The following table collects lattice parameter c, entropy at 298 K and basal-plane Drude plasma energy for 9 crystals of the CdI2 type. These are calculated values, obtained with PBEsol using VASP.

```
crystal,c (Å),entropy at 298 K (J/(K·mol of atoms)),basal-plane Drude plasma energy (eV)
Ag2O,4.967,36,4.793
V2C,4.481,16,2.439
PtRu2,6.642,33,8.956
Ta2C,4.924,24,3.459
PdTe2,5.086,42,5.883
Ag2H,4.887,33,5.765
Ag2F,5.735,39,5.468
PtTe2,5.144,41,4.994
CaSi2,4.832,27,3.656
```

The basal-plane Drude plasma energy ranges from 2.439 eV for V2C to 8.956 eV for PtRu2. If we compare the basal-plane Drude plasma energy with the lattice parameter c, we see a general tendency for a higher basal-plane Drude plasma energy to come with a larger lattice parameter c. The tendency is not without exceptions. Compare PdTe2 with Ag2F: the basal-plane Drude plasma energy of PdTe2, 5.883 eV, is higher than the 5.468 eV of Ag2F, and yet the lattice parameter c of PdTe2, 5.086 Å, is smaller than that of Ag2F, 5.735 Å.